## The formation energy, density of states near the Fermi level and density of crystals that contain phosphorus

Using LAK in VASP 6.6.1, the formation energy, density of states near the Fermi level and density were calculated for 17 crystals that contain phosphorus, and these values make up the table below.

```
crystal           formation energy (eV/atom)  DOS within 0.2 eV of the Fermi level (states/eV per atom)  density (g/cm³)
TaWMoP3 (R3)                           −0.61                                                       0.49             10.1
In2BAsP2 (P3m1)                         0.02                                                       0.04              4.6
BaPd2P2 (P4/mmm)                       −0.85                                                       0.19              6.2
V2SiP2S2 (P-6m2)                       −0.33                                                       0.43              3.6
Al3SbPN (P3m1)                         −0.31                                                       0.18              3.5
Al3PN2 (P3m1)                          −0.96                                                       0.02              2.9
Ga3SbPN (P3m1)                         −0.09                                                       0.15              5.0
Mo3P2 (P4/mbm)                         −0.21                                                       0.71              8.0
Ru4AsP (P4mm)                          −0.18                                                       0.93              9.6
Nb2PC (P6_3/mmc)                       −0.85                                                       0.33              6.8
MoP (NiAs type)                        −0.57                                                       0.42              7.1
Ta2PC (P6_3/mmc)                       −0.77                                                       0.29             12.2
VWPC (R3m)                             −0.24                                                       0.49              9.4
AlP (rock salt)                        −0.26                                                       0.26              3.0
V2PC (P6_3/mmc)                        −0.73                                                       0.41              5.3
In2BiP (R3m)                           −0.20                                                       0.11              5.8
YP (rock salt)                         −1.81                                                       0.04              4.2
```

- The density of states near the Fermi level ranges from 0.02 states/eV per atom for Al3PN2, which has the lowest density of states near the Fermi level, up to 0.93 states/eV per atom for Ru4AsP, which has the highest density of states near the Fermi level.
- Crystals with a higher density tend to have a higher density of states near the Fermi level as well, although this is a general tendency and not a strict rule.
- Not all crystals fit this pattern, as the case of BaPd2P2 and V2SiP2S2 shows: the density of BaPd2P2 is higher (6.2 g/cm³ against 3.6 g/cm³), while its density of states near the Fermi level is lower (0.19 states/eV per atom against 0.43 states/eV per atom).
- Moving down the group in V2PC 0.41 states/eV per atom, Nb2PC 0.33 states/eV per atom, Ta2PC 0.29 states/eV per atom, where only one element is varied, the density of states near the Fermi level becomes smaller with each step.
- Taking only the 3 crystals that contain molybdenum, the mean density of states near the Fermi level is 0.54 states/eV per atom, while for the remaining crystals it is 0.28 states/eV per atom.